# Results for crystals that contain aluminium: bulk modulus, transverse speed of sound and mean nearest-neighbour distance

The table below lists the bulk modulus, transverse speed of sound and mean nearest-neighbour distance of 17 crystals that contain aluminium, all calculated with PET-OMat-S+D3(BJ) in UPET.

| crystal | structure | bulk modulus (GPa) | transverse speed of sound (km/s) | mean nearest-neighbour distance (Å) |
|---|---|---|---|---|
| Al2PBrCl2 | P2/m | 14 | 1.8 | 2.2615 |
| MgAlSe2I | P2/m | 36 | 2.0 | 2.5950 |
| SrAlInS4 | Ama2 | 38 | 2.5 | 2.4037 |
| Al5Sb3Te3 | Pmm2 | 39 | 2.2 | 2.6249 |
| Sr2Al3InS8 | Pm | 40 | 2.8 | 2.3829 |
| AlIn3Sb3P | R3m | 49 | 2.1 | 2.5889 |
| ZnAlSbTe | R3m | 50 | 2.3 | 2.6311 |
| AlGaCu2Te4 | I-4 | 56 | 2.0 | 2.5741 |
| Al2InSbAs2 | I-4m2 | 60 | 2.6 | 2.5413 |
| AlGaIn4As3P3 | Cm | 63 | 2.5 | 2.4752 |
| AlGa4InAs6 | R3 | 64 | 2.7 | 2.4719 |
| Ga3AlAs4 | P-43m | 68 | 2.9 | 2.4562 |
| Al5Sb2P3 | I-4m2 | 71 | 3.2 | 2.4421 |
| Al2GaIn3P6 | P3m1 | 74 | 3.1 | 2.4240 |
| AlGaInN3 | Cm | 163 | 3.9 | 1.9502 |
| YAlInN3 | C2/m | 183 | 4.1 | 2.1997 |
| YScAlN3 | P3m1 | 199 | 4.9 | 2.2086 |

The transverse speed of sound spans from 1.8 km/s for Al2PBrCl2 up to 4.9 km/s for YScAlN3. Looking at transverse speed of sound and bulk modulus side by side, most crystals with a higher transverse speed of sound also show a higher bulk modulus. The trend does not hold for SrAlInS4 and AlGaCu2Te4. SrAlInS4 has a higher transverse speed of sound than AlGaCu2Te4 (2.5 km/s and 2.0 km/s). Its bulk modulus of 38 GPa is still lower than the 56 GPa of AlGaCu2Te4.

Whether every crystal here can be made is beyond what these calculations show. Some exist only as computed structures.